The table lists the outward shift of the neighbours, density of states near the Fermi level and defect formation energy of 10 point defects in crystals that contain nitrogen, calculated with PBEsol in VASP 6.6.1.

```
crystal    crystal structure                                               defect  mean outward shift of neighbours (Å)  DOS within 0.4 eV of the Fermi level (states/eV per atom)  defect formation energy (eV)
WMo3N4                 P-3m1                          W vacancy, cell of 31 atoms                                 0.001                                                        0.4                         -0.44
Nb2CN                   R-3m                    C-on-N antisite, cell of 28 atoms                                -0.041                                                        0.3                          1.25
GaInAsN                 P3m1                  Ga-on-As antisite, cell of 36 atoms                                 0.007                                                        0.1                          1.37
Ga6AsP2N3                 Cm           Ga vacancy (site 1 of 6), cell of 23 atoms                                -0.376                                                        0.2                          1.70
Ti2NbN3               I4/mmm  N vacancy (next to 4 Nb and 2 Ti), cell of 29 atoms                                -0.050                                                        0.4                          2.13
HfTaCN                   R3m                          N vacancy, cell of 27 atoms                                 0.043                                                        0.3                          2.59
ZrTiNbN3                Imm2                         Ti vacancy, cell of 29 atoms                                 0.099                                                        0.4                          2.83
ZrTiN2                  R-3m  N vacancy (next to 3 Ti and 3 Zr), cell of 31 atoms                                 0.067                                                        0.4                          3.09
Hf2Ti2CN3               R-3m  N vacancy (next to 3 Hf and 3 Ti), cell of 31 atoms                                 0.047                                                        0.3                          3.18
Ti4In2CN               P-3m1           Ti vacancy (next to 3 C), cell of 31 atoms                                 0.082                                                        0.5                          5.16
```

The outward shift of the neighbours ranges from -0.376 Å for the Ga vacancy in Ga6AsP2N3 to 0.099 Å for the Ti vacancy in ZrTiNbN3. In general, the outward shift of the neighbours is larger where the defect formation energy is higher. Although the Ga vacancy in Ga6AsP2N3 has a higher defect formation energy than the W vacancy in WMo3N4 (1.70 eV and -0.44 eV), its outward shift of the neighbours of -0.376 Å is smaller than the 0.001 Å of the W vacancy in WMo3N4. The 5 crystals in the table that contain titanium differ in mean outward shift of the neighbours from the others: 0.049 Å compared with -0.073 Å. The pure elements serve as the reference for exchanged atoms in the defect energies, all defects being neutral.